Here we have calculated the volume per atom and density of states near the Fermi level for 6 crystals of three elements, using PBE as the method and the unnamed code as the program, and collected the results in a table.

| crystal | structure | volume per atom (Å³) | DOS within 0.2 eV of the Fermi level (states/eV per atom) |
|---|---|---|---|
| Nb2CrB2 | P4/mbm | 11.488 | 0.36 |
| WMoN | Imma | 12.293 | 0.51 |
| NiPdSi | P-62m | 12.774 | 0.25 |
| Cu2SiP2 | Pmmm | 15.502 | 0.43 |
| NaW2S4 | P2/m | 19.605 | 0.62 |
| LaGa2Ni | Cmmm | 20.101 | 0.73 |

- There is a clear trend between the volume per atom and the density of states near the Fermi level. On the whole, the crystals with a larger volume per atom also show a higher density of states near the Fermi level.
- Not every pair follows the trend, however. NiPdSi has a larger volume per atom than Nb2CrB2, with 12.774 Å³ compared with 11.488 Å³, but its density of states near the Fermi level of 0.25 states/eV per atom is lower than the 0.36 states/eV per atom of Nb2CrB2.
- Of all the crystals listed, LaGa2Ni has the largest volume per atom (20.101 Å³) and Nb2CrB2 the smallest (11.488 Å³).